Results for point defects in crystals that contain magnesium: distance to the site's neighbours and change in volume per atom

Calculated with SevenNet-l3i5 in SevenNet 0.13.0, the distance to the site's neighbours and change in volume per atom of 8 point defects in crystals that contain magnesium are collected in the table below.

| crystal | crystal structure | defect | mean distance to neighbours (Å) | change in volume (%) |
|---|---|---|---|---|
| Mg2SiO4 | spinel | Ga-doped, cell of 28 atoms | 1.886 | 3.201 |
| Mg2Zn3O5 | I-4m2 | 20% F | 2.133 | 4.478 |
| MgTa2O6 | P4_2/mnm | Cu-doped, cell of 36 atoms | 2.122 | -0.088 |
| MgSe | zinc blende | 3.7% I | 2.904 | 0.931 |
| MgZn3O4 | I-42m | Al-doped, cell of 32 atoms | 1.814 | -0.661 |
| Mg2ZnO3 | I4/mmm | 6.67% N, +0.75% biaxial strain in the (001) plane | 2.104 | 0.615 |
| MgZn5O6 | Cm | Cu-doped, cell of 24 atoms | 2.019 | -0.262 |
| Mg3Te2Se | I-4m2 | 16.7% Mn | 2.642 | -1.306 |

With 2.904 Å, MgSe with 3.7% I has the largest distance to the site's neighbours listed, while Al-doped MgZn3O4 has the smallest at 1.814 Å. Change in volume per atom shows no clear dependence on distance to the site's neighbours here.

With almost equal distance to the site's neighbours (2.133 Å for Mg2Zn3O5 with 20% F, 2.104 Å for Mg2ZnO3 with 6.67% N), the two still differ clearly in change in volume per atom: 4.478 % and 0.615 %. Distance to the site's neighbours averages 2.018 Å among the 4 crystals that contain zinc and 2.389 Å among the others.